Computed change in volume per atom and distance to the site's neighbours for point defects in crystals that contain lead

Calculated values of the change in volume per atom and distance to the site's neighbours are reported for 11 point defects in crystals that contain lead. VASP was used throughout, with PBEsol as the method.

\begin{tabular}{lrrrr}
\hline
crystal & crystal structure & defect & change in volume (\%) & mean distance to neighbours (Å) \\
\hline
CdPbTeSe & R3m & Sb-doped, +3\% biaxial strain in the (0001) plane, cell of 28 atoms & -0.700 & 3.063 \\
SiGe2Pb & P-4m2 & Bi-doped, cell of 32 atoms & 3.261 & 2.788 \\
SnPbTe2 & R-3m & Bi-doped, cell of 28 atoms & -0.418 & 3.148 \\
TaFePb2O6 & Fm-3m & Ca-doped, cell of 40 atoms & 2.437 & 2.124 \\
SnPb4Te5 & R-3m & In-doped, cell of 30 atoms & -0.918 & 3.164 \\
ZrTiPb2O6 & P4mm & 4.17\% N & -0.014 & 1.877 \\
PbTiO3 & P4mm & Bi-doped, cell of 30 atoms & -0.586 & 2.540 \\
PbS2 & Ibam & Sb-doped, +1\% biaxial strain in the (100) plane, cell of 24 atoms & -0.192 & 2.958 \\
NbPbO3 & cubic perovskite & 25\% In & -0.351 & 2.894 \\
SiGePbC & R3m & 14.3\% N & 0.714 & 1.786 \\
SnPbSeS & R3m & In-doped, cell of 28 atoms & -0.594 & 2.871 \\
\hline
\end{tabular}

A larger distance to the site's neighbours is generally accompanied by a smaller change in volume per atom, although the trend is not strict. A deviation is observed for Bi-doped SiGe2Pb compared with ZrTiPb2O6 with 4.17% N. Its distance to the site's neighbours is larger (2.788 Å against 1.877 Å), but its change in volume per atom (3.261 %) is larger than that of ZrTiPb2O6 with 4.17% N (−0.014 %). The mean change in volume per atom amounts to −0.679 % for the 3 crystals that contain tellurium and to 0.584 % for the others. Among the crystals considered, Bi-doped SiGe2Pb has the largest change in volume per atom, at 3.261 %, while the smallest change in volume per atom, −0.918 %, is obtained for In-doped SnPb4Te5.